Values of mean nearest-neighbour distance and electron affinity across films that contain nitrogen

We ran PBE calculations in Quantum ESPRESSO 7.5 on 19 films that contain nitrogen and collected their mean nearest-neighbour distance and electron affinity in the table below.

```
crystal           crystal structure                    film  mean nearest-neighbour distance (Å)  electron affinity (eV)
GaAlN2(100)                  Pmn2_1                   4.8 Å                                 1.85                    3.88
Li2HfN2(10-11)                P-3m1                  10.0 Å                                 1.98                    2.25
ScAl2N3(10-10)                P-3m1                   9.1 Å                                 1.97                    2.82
Sc2AlN3(001)                   Immm                  18.5 Å                                 2.11                    2.66
Al2PN(11-20)                    R3m                   3.4 Å                                 1.93                    3.23
YScN2(110)                   P4/mmm                  21.3 Å                                 2.30                    3.16
ScTiCN(11-20)                   R3m                   6.2 Å                                 2.01                    3.40
ScN(001)                  rock salt                   9.0 Å                                 2.19                    3.42
BN(110)                 zinc blende                   6.4 Å                                 1.51                    4.30
AlIn2N3(100)                 Cmc2_1                   5.1 Å                                 1.98                    4.48
GaN(110)                zinc blende                  11.2 Å                                 1.93                    4.31
Sc2InN3(10-10)                P-3m1                  11.3 Å                                 2.14                    3.42
ScAlN2(110)                  P4/mmm                   4.3 Å                                 2.05                    2.52
Sc2GaN3(10-10)                P-3m1                   8.2 Å                                 2.03                    3.43
Sc5AlN6(100)                   C2/m                  20.1 Å                                 2.17                    3.26
MgHf2IN3(110)                P4/mmm                   6.7 Å                                 2.31                    4.32
LaCuNCl(11-20)                  R3m                   8.0 Å                                 2.00                    1.83
ScAlGaN3(11-20)                P3m1                   7.6 Å                                 2.01                    3.25
Si15Sb2N18(0001)                  –  7 Å, Sb at the surface                                 1.80                    3.72
```

Plotting the mean nearest-neighbour distance against the electron affinity for this set gives no clear pattern. Of all the entries, AlIn2N3(100) has the largest electron affinity, at 4.48 eV, and LaCuNCl(11-20) has the smallest, at 1.83 eV. The electron affinity barely differs between BN(110) (4.30 eV) and GaN(110) (4.31 eV). The mean nearest-neighbour distance does: 1.51 Å against 1.93 Å.